Let us work through a set of 13 lithium interstitials. Their maximum shift of a host atom and defect formation energy were calculated with SevenNet at the SevenNet-0 level and are listed below.

| crystal | crystal structure | defect | max. shift of a host atom (Å) | defect formation energy (eV) |
|---|---|---|---|---|
| Si5GeN8 | I-4 | Li interstitial, cell of 29 atoms | 0.2 | 1.75 |
| Cd3As2 | P4_2/nmc | Li interstitial, cell of 41 atoms | 0.2 | -1.07 |
| BaO2 | Immm | Li interstitial, −1.6% biaxial strain in the (100) plane, cell of 25 atoms | 0.3 | -0.53 |
| LaYO3 | P3m1 | Li interstitial, cell of 31 atoms | 0.4 | 0.63 |
| In2PN | P3m1 | Li interstitial, cell of 37 atoms | 0.3 | -0.59 |
| ScAl2InN4 | P3m1 | Li interstitial, cell of 33 atoms | 0.1 | -0.08 |
| GeC | zinc blende | Li interstitial, cell of 33 atoms | 0.1 | 0.32 |
| InAlN2 | P3m1 | Li interstitial, +1.5% biaxial strain in the (0001) plane, cell of 37 atoms | 0.1 | 0.02 |
| Ca4Sb2O | I4/mmm | Li interstitial, cell of 36 atoms | 0.3 | -0.34 |
| ZnCuO2 | P3m1 | Li interstitial, cell of 37 atoms | 0.4 | -1.94 |
| GaInN2 | P3m1 | Li interstitial, +1% biaxial strain in the (0001) plane, cell of 37 atoms | 0.1 | 0.09 |
| CO2 | P4_12_12 | Li interstitial, cell of 25 atoms | 0.1 | -3.22 |
| SrTiO3 | I4/mcm | Li interstitial, cell of 41 atoms | 0.4 | 0.84 |

Reading down the defect formation energy column, the Li interstitial in Si5GeN8 has the highest value at 1.75 eV, and the Li interstitial in CO2 has the lowest at -3.22 eV. The maximum shift of a host atom and the defect formation energy do not seem to follow each other here in any clear way. The defects are neutral, and their energies are for atoms exchanged with the pure elements.